Minimum direct gap and ionisation energy across films with (11-20) faces

Each row holds one of 9 films with (11-20) faces, with its minimum direct gap and ionisation energy as calculated by PBEsol in ABINIT.

<table>
<tr><th>crystal</th><th>crystal structure</th><th>film</th><th>minimum direct gap (eV)</th><th>ionisation energy (eV)</th></tr>
<tr><td>K4HgP2(11-20)</td><td>R-3m</td><td>8.4 Å</td><td>0.40</td><td>2.81</td></tr>
<tr><td>ZrSiC2(11-20)</td><td>R3m</td><td>8.2 Å</td><td>0.82</td><td>3.75</td></tr>
<tr><td>AlBP2(11-20)</td><td>R3m</td><td>5.3 Å</td><td>0.81</td><td>4.62</td></tr>
<tr><td>Ga5As2P3(11-20)</td><td>R3m</td><td>5.9 Å</td><td>0.47</td><td>5.23</td></tr>
<tr><td>TiSiC2(11-20)</td><td>R3m</td><td>7.9 Å</td><td>0.81</td><td>4.30</td></tr>
<tr><td>ZnHg4Se5(11-20)</td><td>R3m</td><td>6.4 Å</td><td>0.85</td><td>5.37</td></tr>
<tr><td>CaPbTe2(11-20)</td><td>R-3m</td><td>6.8 Å</td><td>0.42</td><td>4.17</td></tr>
<tr><td>Zn5Cd3Sn2O10(11-20)</td><td>–</td><td>8 Å, Sn at the surface</td><td>1.45</td><td>5.41</td></tr>
<tr><td>GaAlN2(11-20)</td><td>P3m1</td><td>6.3 Å</td><td>2.28</td><td>5.92</td></tr>
</table>

A higher ionisation energy generally goes with a larger minimum direct gap in this table. Ga5As2P3(11-20) breaks the pattern relative to ZrSiC2(11-20). Its ionisation energy is higher (5.23 eV against 3.75 eV), while its minimum direct gap is smaller (0.47 eV against 0.82 eV). Averaged over the 3 crystals that contain phosphorus, the minimum direct gap comes to 0.56 eV. The other crystals give a mean of 1.10 eV.